Using VASP 6.6.1 with PBE, I obtained the formation energy and density of 18 crystals of space group R3, listed in the table below. The mean atomic mass in the table is not a result of the calculations but follows directly from the chemical formula.

| crystal | formation energy (eV/atom) | density (g/cm³) | mean atomic mass (u) |
|---|---|---|---|
| Ru4GeSn3 | -0.05 | 10.2 | 104.13 |
| Pd4Te5S3 | -0.22 | 7.2 | 96.66 |
| Fe4Te3S5 | -0.27 | 6.7 | 63.87 |
| ScMnBi2O6 | -1.86 | 7.6 | 61.38 |
| KNaBi2O6 | -1.17 | 5.7 | 57.60 |
| Hf2MnZnO6 | -2.62 | 7.9 | 57.33 |
| Ga2InBiO6 | -1.53 | 7.5 | 55.92 |
| Fe2SnPbO6 | -1.27 | 7.2 | 53.36 |
| Fe4Si3Sn | -0.22 | 7.1 | 53.29 |
| TiIn3O6 | -1.86 | 6.3 | 48.83 |
| LiTaNbAgO6 | -2.29 | 6.7 | 48.47 |
| NaTa2HO6 | -2.22 | 6.2 | 48.19 |
| Li2BiSbO6 | -1.45 | 5.9 | 44.06 |
| CaSc2HfO6 | -3.44 | 5.3 | 40.45 |
| Sc2AlGaS6 | -1.27 | 3.2 | 37.90 |
| MgZnGe2O6 | -1.85 | 5.4 | 33.09 |
| Sc2AlN3 | -1.55 | 3.5 | 26.49 |
| MgSi2GeO6 | -2.29 | 3.2 | 24.91 |

There is a general tendency for the mean atomic mass to be higher when the density is higher. This does not hold for LiTaNbAgO6 and KNaBi2O6. Although the density of LiTaNbAgO6 is higher (6.7 g/cm³ compared with 5.7 g/cm³), its mean atomic mass of 48.47 u is lower than the 57.60 u of KNaBi2O6. Density is the mean atomic mass divided by the volume per atom. The volume per atom is 16.679 Å³ for KNaBi2O6 and 11.969 Å³ for LiTaNbAgO6, so KNaBi2O6 ends up less dense even though its atoms are heavier. Separating the 3 crystals that contain tin from the rest gives mean densities of 8.2 g/cm³ and 5.9 g/cm³, respectively.